Calculated effective hole mass and lattice parameter a of crystals of space group I-42m

For 16 crystals of space group I-42m, the effective hole mass and lattice parameter a were calculated with PBE using GPAW, and the results are collected below. Whether each of these crystals can actually be made is not settled by such calculations, and some are known only in theory.

```
crystal     hole mass (mₑ)   a (Å)
NaMn2InS4            1.764  5.8311
NaMn2InTe4           1.364  6.6064
Zr3TiO8              1.689  5.0596
CaIn2Se4             1.487  5.8628
LiMn2InTe4           1.306  6.3644
Cu2HgI4              0.467  6.1826
MnAl2Te4             0.705  5.9735
Al2GaInSb4           0.073  6.3146
Al4As3P              0.256  5.6787
ZrHf2SnO8            1.578  5.1108
NaLaZr2O6            1.279  5.7260
LaYAl2O6             1.087  5.3257
ScZn2CuSe4           0.967  5.7272
Li3PSe4              1.052  5.9631
NaMn2InSe4           1.626  6.1460
LaLuAl2O6            1.108  5.3146
```

Of all entries, NaMn2InS4 has the largest effective hole mass, at 1.764 mₑ, and Al2GaInSb4 the smallest effective hole mass, at 0.073 mₑ. Knowing the effective hole mass of a crystal here says little about its lattice parameter a. Going down the group, the effective hole mass falls at each step: NaMn2InS4 1.764 mₑ, NaMn2InSe4 1.626 mₑ, NaMn2InTe4 1.364 mₑ. The 5 crystals that contain aluminium have a mean effective hole mass of 0.646 mₑ, the others one of 1.325 mₑ.